# Distance to the site's neighbours and substitution energy of point defects in crystals that contain copper

The distance to the site's neighbours and substitution energy given here for 8 point defects in crystals that contain copper are results of PBEsol calculations carried out with GPAW.

| crystal | crystal structure | defect | mean distance to neighbours (Å) | substitution energy (eV) |
|---|---|---|---|---|
| TiAlCu2 | Heusler | Zr-doped, cell of 32 atoms | 2.672 | -0.1 |
| InCuSe2 | I-42d | Hg-doped, cell of 32 atoms | 2.668 | 0.8 |
| GaCuSe2 | I-42d | Ag-doped, cell of 32 atoms | 2.553 | 0.3 |
| CrCuSnS4 | Imma | Ga-doped, cell of 28 atoms | 2.450 | 0.0 |
| CoCuSi4 | R-3m | Fe-doped, cell of 24 atoms | 2.301 | 0.1 |
| TaCu3S4 | P-43m | Co-doped, cell of 32 atoms | 2.256 | 0.7 |
| VCu3S4 | I-42m | Mo-doped, cell of 32 atoms | 2.242 | 1.2 |
| CuH | wurtzite | Hg-doped, cell of 36 atoms | 2.187 | 1.5 |

Crystals with a larger distance to the site's neighbours tend to have a lower substitution energy. This does not hold for Hg-doped InCuSe2 and Fe-doped CoCuSi4. The distance to the site's neighbours of Hg-doped InCuSe2 is larger, 2.668 Å against 2.301 Å, while its substitution energy is higher, 0.8 eV against 0.1 eV.

For Zr-doped TiAlCu2 and Hg-doped InCuSe2, the distance to the site's neighbours is almost the same (2.672 Å, 2.668 Å), whereas the substitution energy is clearly different (-0.1 eV, 0.8 eV). Among the crystals listed, the substitution energy is highest for Hg-doped CuH at 1.5 eV and lowest for Zr-doped TiAlCu2 at -0.1 eV.